PBE0@PBE calculations performed in GPAW provide the band gap, ionisation energy and electron affinity of the 12 films that contain zinc collected here. The crystal structures used here had previously been relaxed with r2SCAN.

| crystal | crystal structure | film | band gap (eV) | ionisation energy (eV) | electron affinity (eV) |
|---|---|---|---|---|---|
| K2Zn6O7(100) | P4_2/mnm | 10.8 Å | 3.51 | 6.84 | 3.328 |
| Zn2BeSeS2(010) | Imm2 | 16.7 Å | 4.42 | 6.90 | 2.480 |
| ZnF2(110) | rutile | 10.2 Å | 6.41 | 10.51 | 4.099 |
| ZnCdTe2(11-20) | P3m1 | 11.0 Å | 2.99 | 6.12 | 3.132 |
| ZnSi2SnO6(001) | C2/c | 5.1 Å | 5.97 | 7.94 | 1.968 |
| Zn2CdSe3(11-20) | P3m1 | 8.2 Å | 3.28 | 6.75 | 3.473 |
| ZnS(110) | zinc blende | 9.5 Å | 4.29 | 7.23 | 2.943 |
| MgZnSe2(11-20) | P3m1 | 10.4 Å | 3.96 | 6.98 | 3.016 |
| ZnCd2Te2Se(010) | Imm2 | 8.8 Å | 2.58 | 6.08 | 3.508 |
| ZnO(110) | zinc blende | 11.3 Å | 3.44 | 7.82 | 4.378 |
| Mg3Zn2CdTe6(10-10) | P31m | 20.1 Å | 3.15 | 6.34 | 3.188 |
| Zn5SeS4(100) | Imm2 | 5.7 Å | 4.10 | 7.12 | 3.022 |

Band gap and ionisation energy are positively correlated in this set: crystals whose band gap is larger mostly have a higher ionisation energy. The trend does not hold for Zn2BeSeS2(010) and ZnO(110). Although the band gap of Zn2BeSeS2(010), 4.42 eV, is larger than that of ZnO(110), 3.44 eV, the ionisation energy of Zn2BeSeS2(010) (6.90 eV) is lower than that of ZnO(110) (7.82 eV). The 4 crystals that contain cadmium have a mean band gap of 3.00 eV, compared with 4.51 eV for the others.